What follows are the calculated maximum atomic spin moment and lattice parameter a of 9 crystals of space group P4/mmm. The method was PBEsol, and the program was SIESTA 5.4.2.

| crystal | max. spin moment of an atom (μB) | a (Å) |
|---|---|---|
| Mn2ZnNi | 3.17 | 2.8976 |
| MnZn2Au | 2.84 | 2.7765 |
| Fe2Ni9Pt | 2.76 | 3.5285 |
| Fe5Co4Ni | 2.73 | 2.8148 |
| MnFe3 | 2.33 | 2.7692 |
| K2LiFeH6 | 2.30 | 3.6398 |
| Mn2Co2N | 1.98 | 3.7266 |
| CaCoO2 | 1.67 | 3.7665 |
| Sr2ZrOsO6 | 0.19 | 4.0150 |

As a rule, the maximum atomic spin moment is smaller where the lattice parameter a is larger. The tendency does not hold for Mn2ZnNi and MnFe3. Of the two, Mn2ZnNi has the larger lattice parameter a, at 2.8976 Å compared with 2.7692 Å. But its maximum atomic spin moment of 3.17 μB is larger than the 2.33 μB of MnFe3. Of all the crystals here, Mn2ZnNi has the largest maximum atomic spin moment, at 3.17 μB. Sr2ZrOsO6 has the smallest, at 0.19 μB.